The table below lists the density and c-axis product of resistivity and mean free path of 13 crystals that contain palladium. All values were calculated with r2SCAN in the unnamed code.

```
crystal    structure  density (g/cm³)  c-axis product of resistivity and mean free path (×10⁻¹⁶ Ω m²)
AlCuPd2       P4/mmm            9.273                                                          12.390
CuPdSnSb        P3m1            8.684                                                          13.281
PdTeSe          P3m1            7.696                                                          17.840
AuPdSn4       P4/mmm            8.998                                                          10.836
AgPd         WC type           11.131                                                          13.104
In3Pd2         P-3m1            9.267                                                          19.569
Pd3Sn         I4/mmm           11.360                                                           8.064
PdSn       NiAs type            9.292                                                          13.456
CuAuPdSn2       P3m1           10.547                                                          19.493
InCuPd2       P4/mmm           10.653                                                          12.003
V3Pd2         I4/mmm            8.740                                                          20.380
Ti2Pd         P4/nmm            6.886                                                          29.878
AuPd3         I4/mmm           13.785                                                           8.200
```

- The c-axis product of resistivity and mean free path spans a range from 8.064 ×10⁻¹⁶ Ω m² for Pd3Sn up to 29.878 ×10⁻¹⁶ Ω m² for Ti2Pd, which mark the smallest and largest values in the set.
- Crystals with a higher density tend to have a smaller c-axis product of resistivity and mean free path, though the trend has exceptions.
- There are exceptions, CuAuPdSn2 among them. Its density (10.547 g/cm³) is higher than that of AuPdSn4 (8.998 g/cm³), while its c-axis product of resistivity and mean free path (19.493 ×10⁻¹⁶ Ω m²) is larger than that of AuPdSn4 (10.836 ×10⁻¹⁶ Ω m²).